The data cover 11 crystals that contain tellurium. Their density and volume per atom were computed in UPET at the PET-OMat-S level. Unlike the other columns, the mean atomic mass is fixed by the formula.

```
crystal          structure  density (g/cm³)  volume per atom (Å³)  mean atomic mass (u)
Li4Nb3Mn3Te2O16         Cm            4.558                  12.8                 35.09
ZnAg2GeTe4             I-4            5.693                  31.5                108.02
Hg4TeSeS2             Pmm2            7.354                  30.3                134.13
Mg2Zn5CdTe8            R3m            4.954                  31.6                 94.30
Hg4Te2SeS             C2/m            9.275                  26.2                146.07
Ni2Pd2Te2SeS          P3m1            7.931                  18.2                 87.06
Zn6TeSe3S2              Cm            4.869                  23.3                 68.41
NaYbTe2               R-3m            5.984                  31.3                112.81
MgZn5Te3Se3           P3m1            4.936                  27.2                 80.91
Li2Sb2Te3O3             R3            5.303                  21.5                 68.82
Cd2SnTeS2             Imm2            5.971                  24.8                 89.21
```

The volume per atom ranges from 12.8 Å³ for Li4Nb3Mn3Te2O16 to 31.6 Å³ for Mg2Zn5CdTe8. Crystals with a higher mean atomic mass mostly have a larger volume per atom as well. This is a tendency, and exceptions occur. Hg4Te2SeS and Mg2Zn5CdTe8 form an exception. The mean atomic mass of Hg4Te2SeS is 146.07 u, against 94.30 u for Mg2Zn5CdTe8. The volume per atom of Hg4Te2SeS is 26.2 Å³, which is smaller than the 31.6 Å³ of Mg2Zn5CdTe8. Hg4TeSeS2 and ZnAg2GeTe4 form one more exception. With 134.13 u, Hg4TeSeS2 has a higher mean atomic mass than ZnAg2GeTe4 with 108.02 u. Even so, Hg4TeSeS2 has a smaller volume per atom, at 30.3 Å³ against 31.5 Å³.